**Films with (010) faces with their calculated minimum direct gap, ionisation energy and electron affinity**

The minimum direct gap, ionisation energy and electron affinity of 10 films with (010) faces are collected here. Each value is the result of a calculation with PBE+D3 in CP2K 2026.2.

| crystal | crystal structure | film | minimum direct gap (eV) | ionisation energy (eV) | electron affinity (eV) |
|---|---|---|---|---|---|
| CaMgF4(010) | Cmmm | 3.6 Å | 3.74 | 6.85 | 3.165 |
| SrCO3(010) | Pnma | 10.3 Å | 3.62 | 5.99 | 2.381 |
| Li2AgBr3(010) | C2/m | 18.0 Å | 2.32 | 5.72 | 3.407 |
| SiGeO4(010) | Pc | 15.3 Å | 1.56 | 6.79 | 5.232 |
| GeSnO4(010) | Cmmm | 6.6 Å | 1.06 | 7.67 | 6.602 |
| Hg3SeS2(010) | Cm | 6.3 Å | 0.85 | 5.50 | 4.641 |
| ZnHg2Te3(010) | Imm2 | 13.8 Å | 0.79 | 4.95 | 4.159 |
| Ge2Sn(010) | Imm2 | 6.4 Å, H-capped | 0.75 | 4.37 | 3.616 |
| In3Sb2As(010) | Imm2 | 6.9 Å | 0.64 | 4.68 | 4.265 |
| GaIn2Sb3(010) | Imm2 | 13.5 Å | 0.28 | 4.40 | 4.141 |

The ionisation energy mostly follows the minimum direct gap. A larger minimum direct gap usually comes with a higher ionisation energy. SrCO3(010) and GeSnO4(010) go against this. Although SrCO3(010) has the larger minimum direct gap of the two (3.62 eV and 1.06 eV), its ionisation energy of 5.99 eV is lower than the 7.67 eV of GeSnO4(010). Among these crystals, CaMgF4(010) has the largest minimum direct gap (3.74 eV) and GaIn2Sb3(010) the smallest minimum direct gap (0.28 eV).